The table lists the band gap, electron affinity and mean nearest-neighbour distance of 10 films that contain oxygen, calculated with PBE in VASP.

```
crystal             crystal structure                    film  band gap (eV)  electron affinity (eV)  mean nearest-neighbour distance (Å)
Cs3Na6B3Se2O7(100)                  –  9 Å, Se at the surface            1.6                    1.69                                 1.99
YCuTeO(11-20)                    P3m1                   8.0 Å            1.7                    2.52                                 2.28
HfO2(100)                    P4_2/mnm                   7.3 Å            3.8                    3.75                                 2.01
YTaO4(100)                      I-4m2                   6.0 Å            1.7                    3.87                                 1.98
ZrSO(100)                      P4/nmm                   5.4 Å            1.7                    4.04                                 2.29
GaCuO2(11-20)                P6_3/mmc                   4.5 Å            0.6                    4.23                                 1.85
LiMnAsO4(100)                     I-4                  10.0 Å            1.6                    4.46                                 1.79
ZnO(11-20)                   wurtzite                   9.9 Å            1.2                    4.88                                 1.95
HfVO4(010)                         Pc                   4.9 Å            0.3                    4.97                                 1.88
SiO2(010)                           –   9 Å, O at the surface            1.6                    4.99                                 1.58
```

Crystals with a larger mean nearest-neighbour distance generally had a smaller electron affinity, although the trend was not strict. For ZrSO(100) and Cs3Na6B3Se2O7(100), the relation was reversed: ZrSO(100) had the larger mean nearest-neighbour distance (2.29 Å, compared with 1.99 Å), yet its electron affinity (4.04 eV) was larger than that of Cs3Na6B3Se2O7(100) (1.69 eV).